## Calculated ionisation energy, electron affinity and minimum direct gap of films that contain oxygen

The calculations covered 14 films that contain oxygen. They were done in VASP 6.6.1 with HSEsol. The table records the ionisation energy, electron affinity and minimum direct gap for each. The crystal structures had been relaxed with PBEsol before these calculations.

```
crystal	crystal structure	film	ionisation energy (eV)	electron affinity (eV)	minimum direct gap (eV)
KBrO3(11-20)	R3m	8.9 Å	7.698	2.027	5.74
TiO2(100)	Pbcn	4.5 Å	9.002	4.356	4.66
Li2O(311)	–	14 Å, Li at the surface	5.112	1.144	4.21
TiGe2O6(001)	C2	5.8 Å	8.359	4.215	4.14
Sc2BiBrO4(101)	P4/mmm	3.6 Å	6.494	3.129	4.12
ScZnAlO4(11-20)	R3m	4.9 Å	7.043	3.000	4.07
Sc2BiSeBrO3(101)	–	7 Å, Se at the surface	6.894	3.416	3.88
Al2CO(11-20)	P-6m2	8.6 Å	5.764	2.523	3.50
HfO2(010)	P2_12_12	7.7 Å	4.755	1.571	3.22
BaZnSO(100)	Cmcm	7.8 Å	5.323	2.130	3.19
Mg3ZnO4(11-20)	R-3m	7.5 Å	5.677	2.867	2.81
TiSiO4(100)	Cmmm	12.5 Å	8.777	6.039	2.74
Ti4SeO7(100)	–	12 Å, Se at the surface	7.175	4.960	2.52
AlGaCu2O4(001)	Pnnm	7.3 Å	5.671	3.229	2.45
```

A higher ionisation energy generally went with a larger electron affinity. This was a tendency, not a strict rule. The tendency failed for KBrO3(11-20) and AlGaCu2O4(001). KBrO3(11-20) had a higher ionisation energy (7.698 eV against 5.671 eV). But its electron affinity of 2.027 eV was smaller than the 3.229 eV of AlGaCu2O4(001).